Calculated band gaps of crystals that contain cadmium

The table below gives the band gaps of 6 crystals that contain cadmium, calculated with PBE in GPAW 26.7.0. All crystal structures were relaxed beforehand with LDA. Mean atomic masses are taken from the formulae and do not come from the calculations. The calculations do not indicate whether all the crystals can be prepared, and some have so far existed only on paper.

| crystal | mean atomic mass (u) | band gap (eV) |
|---|---|---|
| Zn5Cd3S8 | 58 | 1.739 |
| Zn3BeCd4S8 | 57 | 1.710 |
| Zn3BeCd4Te8 | 105 | 1.174 |
| Zn5CdHg2S8 | 69 | 1.130 |
| Zn3BeCd4Se8 | 80 | 1.063 |
| Zn3BeCd4O8 | 49 | 0.190 |

No clear pattern links the band gap to the mean atomic mass in these data. The values of band gap span the interval between Zn3BeCd4O8, with 0.190 eV, and Zn5Cd3S8, with 1.739 eV. For the 3 crystals that contain sulfur, the band gap averages 1.526 eV. The remaining entries average 0.809 eV.